### Crystals of space group Pmmm: formation energy, maximum atomic spin moment and volume per atom

We calculate the formation energy, maximum atomic spin moment and volume per atom of 7 crystals of space group Pmmm with PBE+U in VASP and collect the values in the table below.

```
crystal,formation energy (eV/atom),max. spin moment of an atom (μB),volume per atom (Å³)
Ca2LuNi3O7,-2.21,1.64,12.2
KBa3V4O12,-2.70,1.24,12.4
Sr3CaFe4O8,-2.29,3.70,14.0
Ba2ScMn3O7,-2.59,4.30,14.0
Ba2LuMn3O7,-2.67,4.32,14.3
Ba2YMn3O7,-2.67,4.35,14.6
Ba2LaMn3O7,-2.67,4.38,15.3
```

The table shows a tendency for the volume per atom to increase with the maximum atomic spin moment. Ca2LuNi3O7 breaks the pattern relative to KBa3V4O12. Its maximum atomic spin moment is larger (1.64 μB against 1.24 μB), and still its volume per atom is smaller (12.2 Å³ against 12.4 Å³).

The maximum atomic spin moment peaks at 4.38 μB for Ba2LaMn3O7 and bottoms out at 1.24 μB for KBa3V4O12. The maximum atomic spin moment increases steadily along Ba2ScMn3O7 4.30 μB, Ba2YMn3O7 4.35 μB, Ba2LaMn3O7 4.38 μB, where only one element moves down its group. Crystals that contain manganese (4 of them) reach a mean maximum atomic spin moment of 4.34 μB, against 2.19 μB for the rest.